### Density of states near the Fermi level and defect formation energy computed for cobalt vacancies

The table below lists the density of states near the Fermi level and defect formation energy of 6 cobalt vacancies, all calculated with PBE in CP2K.

<table>
<tr><th>crystal</th><th>crystal structure</th><th>defect</th><th>DOS within 0.4 eV of the Fermi level (states/eV per atom)</th><th>defect formation energy (eV)</th></tr>
<tr><td>ZrCo2Si2</td><td>Fmmm</td><td>Co vacancy, −1% biaxial strain in the (110) plane, cell of 24 atoms</td><td>0.58</td><td>1.33</td></tr>
<tr><td>TiCoSi</td><td>P-62m</td><td>Co vacancy, cell of 26 atoms</td><td>0.74</td><td>2.35</td></tr>
<tr><td>CoNiSi4</td><td>R-3m</td><td>Co vacancy, cell of 23 atoms</td><td>0.27</td><td>2.70</td></tr>
<tr><td>CoAgAs4</td><td>P2_1/c</td><td>Co vacancy, cell of 23 atoms</td><td>0.44</td><td>1.55</td></tr>
<tr><td>Co3NiSi8</td><td>Pmmm</td><td>Co vacancy (site 2 of 2), cell of 23 atoms</td><td>0.27</td><td>2.31</td></tr>
<tr><td>CoNiGe2</td><td>Pmn2_1</td><td>Co vacancy, cell of 31 atoms</td><td>0.43</td><td>0.84</td></tr>
</table>

With a defect formation energy of 2.35 eV, the Co vacancy in TiCoSi is very close to the Co vacancy in Co3NiSi8 at 2.31 eV. Even so, the density of states near the Fermi level of the Co vacancy in TiCoSi is 0.74 states/eV per atom, clearly apart from the 0.27 states/eV per atom of the Co vacancy in Co3NiSi8. In this table the defect formation energy and the density of states near the Fermi level show no clear relation to each other. If you separate out the 3 crystals that contain nickel, their mean density of states near the Fermi level is 0.32 states/eV per atom, compared with 0.59 states/eV per atom for the rest.

These are neutral defects, with energies given for exchange of atoms with the pure elements.